# Gap between filled and empty levels and maximum shift of a host atom of sulfur vacancies in crystals that contain sulfur

The gap between filled and empty levels and maximum shift of a host atom were calculated for 11 sulfur vacancies in crystals that contain sulfur. The method is PBEsol. The program is the unnamed code.

| crystal | crystal structure | defect | gap between filled and empty levels (eV) | max. shift of a host atom (Å) |
|---|---|---|---|---|
| MgZn4SeS4 | R3m | S vacancy (site 1 of 4), cell of 29 atoms | 1.5 | 0.536 |
| Cd3Se2S | Cm | S vacancy (site 1 of 2), cell of 35 atoms | 1.2 | 0.635 |
| InS | – | S vacancy, sheet, cell of 35 atoms | 1.1 | 0.289 |
| CdHgSeS | Pmm2 | S vacancy, cell of 31 atoms | 0.9 | 0.785 |
| Sr2MgB2S6 | C2/m | S vacancy (3-fold site), cell of 32 atoms | 0.5 | 0.704 |
| In2Cu2SeS3 | C2 | S vacancy (site 1 of 2), cell of 31 atoms | 0.4 | 0.636 |
| Zn7TeSe2S4 | R3m | S vacancy (site 3 of 4), cell of 41 atoms | 0.1 | 0.710 |
| ScTlS2 | P6_3/mmc | S vacancy, +1% biaxial strain in the (0001) plane, cell of 31 atoms | 0.0 | 0.164 |
| PbS | rock salt | S vacancy, cell of 31 atoms | 0.0 | 0.065 |
| Mg2Zn2SiGeS8 | C2/m | S vacancy (next to 1 Mg, 1 Si and 2 Zn), cell of 27 atoms | 0.0 | 1.745 |
| Pb2SeS | P2/m | S vacancy (site 1 of 2), cell of 23 atoms | 0.0 | 0.104 |

There is no clear link between the gap between filled and empty levels and the maximum shift of a host atom here.